# Calculated maximum gap near the Fermi level and maximum atomic spin moment of cadmium-doped crystals

For 12 cadmium-doped crystals, we calculated the maximum gap near the Fermi level and maximum atomic spin moment with PBE, using CP2K, and the results are collected in the table below. All structures had previously been relaxed with PBEsol, a different method from the one used for the properties.

| crystal | crystal structure | defect | max. gap near the Fermi level (eV) | max. spin moment of an atom (μB) |
|---|---|---|---|---|
| Mn3O4 | I4_1/amd | Cd-doped, cell of 28 atoms | 0.5 | 4.490 |
| AlFeBi2O6 | R3 | Cd-doped, cell of 40 atoms | 0.8 | 3.901 |
| LiCl | Immm | Cd-doped, +1.5% biaxial strain in the (110) plane, cell of 54 atoms | 3.8 | 0.788 |
| LiMgVO4 | Cmcm | Cd-doped, cell of 28 atoms | 2.9 | 0.609 |
| TaNbAl2O8 | Cm | Cd-doped, cell of 36 atoms | 3.1 | 0.350 |
| AlBiO3 | R3c | Cd-doped, cell of 40 atoms | 2.4 | 0.204 |
| Sc2TaNbO8 | P2 | Cd-doped, cell of 24 atoms | 3.5 | 0.200 |
| AlN | wurtzite | Cd-doped, cell of 36 atoms | 3.6 | 0.193 |
| NaTlO2 | R-3m | Cd-doped, cell of 28 atoms | 0.7 | 0.137 |
| La2ScAlO6 | R-3 | Cd-doped, cell of 40 atoms | 4.0 | 0.130 |
| GaInO3 | R3c | Cd-doped, cell of 40 atoms | 1.5 | 0.126 |
| GeBi2Te4 | – | Cd-doped, sheet, cell of 28 atoms | 0.7 | 0.111 |

The largest maximum atomic spin moment in the table belongs to Cd-doped Mn3O4 (4.490 μB), and the smallest belongs to Cd-doped GeBi2Te4 (0.111 μB). The maximum gap near the Fermi level does not follow the maximum atomic spin moment in any evident way across this set.